Band gap and mean nearest-neighbour distance across crystals of space group P-4m2

The table lists the band gap and mean nearest-neighbour distance of 15 crystals of space group P-4m2, calculated with LDA in CP2K. Mean atomic mass is fixed by the formula and is not a result of the calculations.

```
crystal    band gap (eV)  mean nearest-neighbour distance (Å)  mean atomic mass (u)
In5TlBi6             0.0                                 3.09                   169
GaIn5Bi6             0.0                                 3.04                   158
Hg4Te3Se             0.0                                 2.75                   158
Hg2TeSe              0.0                                 2.69                   152
Cd4Te3Se             0.5                                 2.73                   114
ZnCdTe2              0.9                                 2.67                   108
In4Sb3N              0.0                                 2.59                   105
MgCdTe2              1.4                                 2.78                    98
Zn4Te3Se             1.1                                 2.55                    90
ZnSnAs2              0.0                                 2.47                    83
ZnSnP2               0.5                                 2.38                    62
AlGa2AsP4            0.0                                 2.37                    46
MgZnS2               2.4                                 2.34                    38
ScGaN2               2.0                                 1.99                    36
GeC3                 1.5                                 1.70                    27
```

In5TlBi6 has the largest mean nearest-neighbour distance in the table, 3.09 Å, and GeC3 the smallest mean nearest-neighbour distance, 1.70 Å. On the whole, the mean nearest-neighbour distance is larger where the mean atomic mass is higher.

One exception is Hg2TeSe compared with MgCdTe2: a higher mean atomic mass (152 u against 98 u), but a smaller mean nearest-neighbour distance (2.69 Å against 2.78 Å). Down the group, the mean nearest-neighbour distance rises step by step: Zn4Te3Se 2.55 Å, Cd4Te3Se 2.73 Å, Hg4Te3Se 2.75 Å.